# Properties of crystals of three elements: net spin moment per atom, formation energy and band gap on the k-point mesh

In the following table, 15 crystals of three elements are compared by their net spin moment per atom, formation energy and band gap on the k-point mesh, as calculated with PBE+U in VASP. Gaps under 0.1 eV are given as zero. The mean atomic mass is not a calculated result but follows directly from the chemical formula.

| crystal | structure | net moment per atom (μB) | mean atomic mass (u) | formation energy (eV/atom) | gap on the k-point mesh (eV) |
|---|---|---|---|---|---|
| Eu4Rh7Pb6 | Im-3m | 1.664 | 151 | −0.30 | 0.0 |
| EuGe2P2 | P4_2mc | 1.400 | 72 | −0.47 | 0.0 |
| Ni2Ag2F7 | C2/m | 0.182 | 42 | −1.89 | 0.0 |
| Gd3Pt4Ge4 | I-43m | 1.989 | 140 | −0.78 | 0.0 |
| NiBi3O6 | P31c | 0.297 | 78 | −1.29 | 0.0 |
| Eu2MgGa2 | P4/mbm | 3.081 | 94 | −0.33 | 0.0 |
| Eu3NbB7 | Cmcm | 1.894 | 57 | −0.07 | 0.0 |
| Tl6CoO4 | P4_2/nmc | 0.273 | 123 | −0.75 | 0.3 |
| Co3As4O14 | P-1 | 0.143 | 33 | −1.51 | 0.8 |
| VFeO3 | R-3 | 0.600 | 31 | −2.12 | 1.3 |
| Cr2Te2O9 | Fdd2 | 0.154 | 39 | −1.58 | 1.4 |
| Co2PbF10 | C2 | 0.000 | 40 | −2.16 | 1.8 |
| CrCo5O8 | R-3m | 0.000 | 34 | −1.57 | 1.9 |
| EuB2S4 | P2_1/c | 1.000 | 43 | −1.22 | 2.5 |
| La4NiO7 | C2/m | 0.000 | 61 | −3.36 | 2.6 |

A larger net spin moment per atom tends to go with a smaller band gap on the k-point mesh, although the relation is not strict. The tendency does not hold for EuB2S4 and Co3As4O14: EuB2S4 has the larger net spin moment per atom of the two, 1.000 μB against 0.143 μB, but its band gap on the k-point mesh, 2.5 eV, is larger than that of Co3As4O14, 0.8 eV.